### Results on maximum atomic spin moment, distance to the site's neighbours and change in volume per atom for point defects in crystals that contain silicon

The table below lists the maximum atomic spin moment, distance to the site's neighbours and change in volume per atom of 16 point defects in crystals that contain silicon, as calculated with PBE in VASP.

```
crystal    crystal structure                      defect  max. spin moment of an atom (μB)  mean distance to neighbours (Å)  change in volume (%)
OsSi                   P2_13                    6.25% Co                             0.765                             2.36                −1.190
ScNi2Si2              I4/mmm                      25% Co                             0.534                             2.26                −0.590
TiNiSi2               P4/mmm  Fe-doped, cell of 32 atoms                             1.027                             2.61                −0.033
CaMnSi                P4/nmm  Ge-doped, cell of 24 atoms                             2.161                             2.48                 0.337
Si3SnO8                 C2/m                     4.17% N                             0.574                             1.91                 0.540
FeCo2Si              Heusler  Ga-doped, cell of 32 atoms                             2.807                             2.49                 0.755
Si3GeO8                 P2/m                     6.25% N                             0.546                             1.83                 0.847
SiGe5N8                  I-4                      10% Ga                             0.070                             1.91                 0.911
HfSiO4                P6_3mc                    16.7% In                             0.126                             2.02                 0.995
VNiSi           half-Heusler  Ta-doped, cell of 24 atoms                             1.199                             2.40                 1.681
LaMnSi                P4/nmm                    12.5% In                             2.187                             2.70                 1.904
YCo4Si                 P-6m2                    16.7% Bi                             1.454                             2.57                 2.961
Si2N2O                Cmc2_1  Se-doped, cell of 30 atoms                             0.230                             2.35                 3.409
YNbSi2O8               I-4m2                      25% Ga                             0.119                             1.83                 3.595
Mg2SiGeN4                 Pc   S-doped, cell of 32 atoms                             0.210                             2.32                 4.500
TiSiC2                P6_3mc                      25% Bi                             0.341                             2.48                 9.706
```

- Crystals with a larger maximum atomic spin moment tend to have a larger distance to the site's neighbours as well, although the relation is not strict.
- This does not hold for Si3SnO8 with 4.17% N and Se-doped Si2N2O. The maximum atomic spin moment is 0.574 μB for Si3SnO8 with 4.17% N and 0.230 μB for Se-doped Si2N2O, while the distance to the site's neighbours is 1.91 Å and 2.35 Å, so the distance to the site's neighbours of Si3SnO8 with 4.17% N is smaller.
- Likewise, Si3GeO8 with 6.25% N has a larger maximum atomic spin moment than S-doped Mg2SiGeN4 (0.546 μB and 0.210 μB, respectively), while the distance to the site's neighbours of Si3GeO8 with 6.25% N, 1.83 Å, is smaller than the value of 2.32 Å found for S-doped Mg2SiGeN4.